Maximum shift of a host atom and defect formation energy for a set of tungsten interstitials

Collected here are the maximum shift of a host atom and defect formation energy of 10 tungsten interstitials, as obtained from PBE+D3(BJ) calculations in VASP 6.6.1.

| crystal | crystal structure | defect | max. shift of a host atom (Å) | defect formation energy (eV) |
|---|---|---|---|---|
| W4Se3S5 | Pm | W interstitial, cell of 25 atoms | 1.025 | 4.1 |
| WMo3Se8 | Pmm2 | W interstitial, cell of 25 atoms | 1.043 | 4.0 |
| WMoSe4 | P-6m2 | W interstitial, cell of 25 atoms | 1.046 | 4.1 |
| NbWSe2S2 | P-6m2 | W interstitial, cell of 25 atoms | 0.988 | 1.4 |
| NbWMo2S8 | Pmm2 | W interstitial, cell of 25 atoms | 3.009 | 1.0 |
| W2TeS3 | P3m1 | W interstitial, cell of 25 atoms | 1.028 | 4.3 |
| WMo3S8 | Pmm2 | W interstitial, cell of 25 atoms | 0.962 | 3.0 |
| TaW3Se8 | Pmm2 | W interstitial, cell of 25 atoms | 1.022 | 2.8 |
| WMoS4 | P-6m2 | W interstitial, cell of 25 atoms | 3.018 | 2.7 |
| WSe2 | P6_3/mmc | W interstitial, −3% biaxial strain in the (0001) plane, cell of 25 atoms | 1.020 | 6.2 |

Judging from these values, maximum shift of a host atom and defect formation energy are not related in any evident manner. Close in maximum shift of a host atom (1.022 Å and 1.020 Å), the crystals the W interstitial in TaW3Se8 and the W interstitial in WSe2 are far apart in defect formation energy, at 2.8 eV and 6.2 eV. Here the defects carry no charge, and their energies are taken with the pure elements as the source and sink of atoms.